Crystals that contain beryllium: band gap and formation energy

We calculated band gap and formation energy for 10 crystals that contain beryllium with PBE, using SIESTA, and put the results in the table below. Just to be clear, the mean atomic mass comes from the formula, not from the calculations.

```
crystal,structure,band gap (eV),formation energy (eV/atom),mean atomic mass (u)
BeCo2O3,Imm2,0.00,-1.301,29.15
Be2Sn,antifluorite,0.00,0.707,45.58
BeAu,R-3m,0.00,0.146,102.99
BeAu,CsCl type,0.00,-0.131,102.99
BeGeAs2,R3m,0.00,-0.077,57.87
Be3HgO4,Amm2,1.26,-1.989,36.45
Be3CdTe2S2,R3m,1.63,-0.425,57.35
Zn2BeO3,Imm2,1.83,-1.845,31.29
BeSiN2,P3m1,2.73,-1.157,16.28
MgBe3O4,Amm2,5.24,-2.669,14.42
```

Crystals with a larger band gap mostly have a lower mean atomic mass. Be3CdTe2S2 and BeCo2O3 don't follow the trend. The band gap of Be3CdTe2S2 is 1.63 eV, that of BeCo2O3 0.00 eV, yet Be3CdTe2S2 has the higher mean atomic mass: 57.35 u against 29.15 u.

As a rule, PBE underestimates band gaps relative to measured values.